# Results for crystals that contain silicon: minimum direct gap and formation energy

Calculations with PBEsol in GPAW give the minimum direct gap and formation energy of 10 crystals that contain silicon. The table collects the results. The mean atomic mass is not a result of the calculations. It follows directly from the formula.

| crystal | structure | minimum direct gap (eV) | formation energy (eV/atom) | mean atomic mass (u) |
|---|---|---|---|---|
| SiCO4 | P2 | 6.55 | -1.82 | 17.3 |
| Li2ZnSiS4 | I-4 | 3.32 | -1.03 | 29.4 |
| Ca2SiO4 | P6_3mc | 3.25 | -2.87 | 24.6 |
| SiGeSnO6 | P2 | 2.86 | -1.86 | 35.0 |
| HfIn2SiO7 | Cm | 2.74 | -2.38 | 49.8 |
| SiGe5N8 | R-3m | 2.11 | -0.29 | 35.9 |
| Ti3Si3N8 | Pm | 1.86 | -1.19 | 24.3 |
| MgCuAgSiS4 | I-4 | 1.42 | -0.70 | 44.0 |
| Si3Ge5Sn2 | C2 | 0.62 | 0.04 | 68.5 |
| MgCdCu4Si2Se8 | Pm | 0.58 | -0.44 | 67.4 |

The minimum direct gap spans a range from 0.58 eV for MgCdCu4Si2Se8 to 6.55 eV for SiCO4. The mean atomic mass and the minimum direct gap tend to move in opposite directions. Where the mean atomic mass is higher, the minimum direct gap is mostly smaller. Not every pair follows this. SiGeSnO6 has a mean atomic mass of 35.0 u, and Ti3Si3N8 one of 24.3 u. The minimum direct gap of SiGeSnO6 is larger, however, at 2.86 eV compared with 1.86 eV. Consider the 4 crystals that contain oxygen. Their mean minimum direct gap is 3.85 eV. The remaining crystals average 1.65 eV.